# Table of ionisation energy, band gap and surface energy for films that contain selenium

The following table covers 12 films that contain selenium. Their ionisation energy, band gap and surface energy are not measured values but results of PBEsol calculations that I carried out with Quantum ESPRESSO 7.5.

| crystal | crystal structure | film | ionisation energy (eV) | band gap (eV) | surface energy (J/m²) |
|---|---|---|---|---|---|
| MgZnSeS(11-20) | P3m1 | 7.9 Å | 6.2 | 2.6 | 0.37 |
| MgZnSe2(11-20) | P3m1 | 6.1 Å | 6.0 | 2.5 | 0.43 |
| Zn3Cd2Se2S3(11-20) | R3m | 6.0 Å | 6.0 | 2.1 | 0.42 |
| InAuSe2(11-20) | R3m | 4.3 Å | 5.6 | 1.8 | 0.11 |
| Pb5Se2S3(11-20) | R-3m | 4.2 Å | 4.8 | 1.7 | 0.27 |
| Zn5TeSe2S2(100) | Imm2 | 8.0 Å | 5.2 | 1.5 | 0.39 |
| MgCd4Te3Se2(100) | I-4m2 | 9.0 Å | 5.4 | 1.4 | 0.31 |
| Cd4HgSe4S(11-20) | R3m | 6.4 Å | 5.6 | 1.3 | 0.34 |
| InCuSeS(11-20) | P3m1 | 4.0 Å | 5.1 | 1.1 | 0.31 |
| Cd3Se2S(11-20) | P-3m1 | 3.9 Å | 5.2 | 0.9 | 0.43 |
| MnSeO3(100) | Pnma | 6.0 Å | 5.2 | 0.8 | 0.44 |
| PdPtSe4(001) | P2_1/c | 11.8 Å | 4.7 | 0.2 | 0.64 |

The band gap is largest for MgZnSeS(11-20) and smallest for PdPtSe4(001), with values of 2.6 eV and 0.2 eV. Where one crystal has a higher ionisation energy than another, its band gap is in most cases larger too. The tendency does not hold for Cd4HgSe4S(11-20) and Pb5Se2S3(11-20). The ionisation energy is 5.6 eV for Cd4HgSe4S(11-20) and 4.8 eV for Pb5Se2S3(11-20), so it is higher for Cd4HgSe4S(11-20), whereas the band gap of Cd4HgSe4S(11-20) (1.3 eV) is smaller than that of Pb5Se2S3(11-20) (1.7 eV). Averaged over the 4 crystals that contain zinc, the band gap is 2.2 eV. For the rest of the table, the mean is 1.1 eV.